Below are 18 crystals that contain indium. Their density, band gap and mean nearest-neighbour distance were computed at the SCAN level with VASP 6.6.1. The calculations do not produce the mean atomic mass. That value is fixed by the composition of each crystal.

```
crystal      structure  mean atomic mass (u)  density (g/cm³)  band gap (eV)  mean nearest-neighbour distance (Å)
Al3Ga2InN6          Cm                  34.9            5.049            2.4                                1.912
AlInO3             R3m                  38.0            5.827            2.9                                1.932
GaInSbN           P3m1                  80.1            6.184            0.0                                2.188
Y2Sc5InN8         C222                  39.3            5.269            0.9                                2.258
GaIn3As3N           Pm                  81.6            5.844            0.0                                2.317
Al2InP3          I-4m2                  43.6            3.297            1.9                                2.400
In3AsPN           Imm2                  77.4            5.706            0.0                                2.401
In2S3             Imm2                  65.2            4.124            1.2                                2.436
Al2InAs3         I-4m2                  65.6            4.452            1.5                                2.489
In4As3P          P-43m                  89.4            5.400            0.2                                2.593
InAgPCl          P-6m2                  72.3            4.742            0.0                                2.655
InAuSb2          P-4m2                 138.8            7.396            0.0                                2.679
GaInSb2           P3m1                 107.0            5.610            0.0                                2.701
Nb3In            Pm-3n                  98.4            8.830            0.0                                2.723
InPt3       Cu3Au type                 175.0           18.542            0.0                                2.809
InAg5Sn2          Pmm2                 111.4            9.382            0.0                                2.929
AlIn            P4/mmm                  70.9            5.639            0.0                                3.048
LaInAg2        Heusler                 117.4            8.448            0.0                                3.106
```

A tendency appears when we sort by the mean atomic mass. As the mean atomic mass becomes higher, the density mostly becomes higher. An exception to the trend: InAgPCl has a higher mean atomic mass than AlInO3 (72.3 u against 38.0 u), but a lower density (4.742 g/cm³ against 5.827 g/cm³). Compare InAgPCl with AlInO3. The atoms of InAgPCl are heavier, yet InAgPCl is the less dense crystal. Its volume per atom is 25.309 Å³, while that of AlInO3 is 10.816 Å³. Since density is mass over volume per atom, the larger volume explains the result. The density ranges from 3.297 g/cm³ for Al2InP3 to 18.542 g/cm³ for InPt3. So InPt3 has the highest value, and Al2InP3 has the lowest. The calculations describe the crystals, but not whether they can be made. Some of these crystals have never existed outside of calculations.